### Point defects in crystals that contain chromium: maximum atomic spin moment, distance to the site's neighbours and density of states near the Fermi level

Calculations with PBEsol, run in the unnamed plane-wave code, provide the maximum atomic spin moment, distance to the site's neighbours and density of states near the Fermi level of the 9 point defects in crystals that contain chromium in the table below.

| crystal | crystal structure | defect | max. spin moment of an atom (μB) | mean distance to neighbours (Å) | DOS within 0.4 eV of the Fermi level (states/eV per atom) |
|---|---|---|---|---|---|
| MnCrAs | P4/nmm | Fe-doped, cell of 24 atoms | 2.685 | 2.56 | 0.94 |
| MnCrSb2 | Pnnm | 12.5% V | 2.946 | 2.72 | 0.64 |
| Cr2FeS4 | spinel | Co-doped, cell of 28 atoms | 2.628 | 2.28 | 0.57 |
| ZrTi5CrN7 | I4mm | 10% Fe | 1.851 | 2.09 | 0.46 |
| VCrO3 | R3c | Cd-doped, cell of 40 atoms | 2.107 | 2.21 | 0.42 |
| MgCrF6 | R-3 | In-doped, cell of 32 atoms | 1.428 | 2.07 | 0.38 |
| Cr2CuS4 | spinel | Pt-doped, cell of 28 atoms | 2.450 | 2.38 | 0.35 |
| Sr2CrO4 | I4/mmm | Al-doped, cell of 35 atoms | 1.326 | 1.92 | 0.32 |
| Mg6ZnCrO8 | P4/mmm | P-doped, cell of 32 atoms | 2.702 | 2.29 | 0.04 |

- The maximum atomic spin moment ranges from 1.326 μB for Al-doped Sr2CrO4 to 2.946 μB for MnCrSb2 with 12.5% V.
- As a rule, the maximum atomic spin moment is larger where the distance to the site's neighbours is larger.
- Compare Fe-doped MnCrAs with P-doped Mg6ZnCrO8: the distance to the site's neighbours is 2.56 Å for Fe-doped MnCrAs and 2.29 Å for P-doped Mg6ZnCrO8, while the maximum atomic spin moment is 2.685 μB and 2.702 μB. So the crystal with the larger distance to the site's neighbours here has the smaller maximum atomic spin moment.